Each row gives one of 6 crystals of the CsCl type that contain cadmium. The columns hold the mean nearest-neighbour distance and elastic constant C11, as calculated with r2SCAN in the unnamed code.

<table>
<tr><th>crystal</th><th>mean nearest-neighbour distance (Å)</th><th>C11 (GPa)</th></tr>
<tr><td>SrCd</td><td>3.4987</td><td>42</td></tr>
<tr><td>LaCd</td><td>3.4057</td><td>57</td></tr>
<tr><td>CaCd</td><td>3.3057</td><td>50</td></tr>
<tr><td>ScCd</td><td>3.0501</td><td>96</td></tr>
<tr><td>CdAu</td><td>2.9035</td><td>105</td></tr>
<tr><td>CdPd</td><td>2.8037</td><td>122</td></tr>
</table>

Of all entries, SrCd shows the largest mean nearest-neighbour distance (3.4987 Å). The smallest mean nearest-neighbour distance belongs to CdPd (2.8037 Å). Sorting by elastic constant C11 roughly sorts by mean nearest-neighbour distance in the opposite direction. The match is not exact. LaCd has a higher elastic constant C11 than CaCd, at 57 GPa against 50 GPa. Yet its mean nearest-neighbour distance is larger, at 3.4057 Å against 3.3057 Å.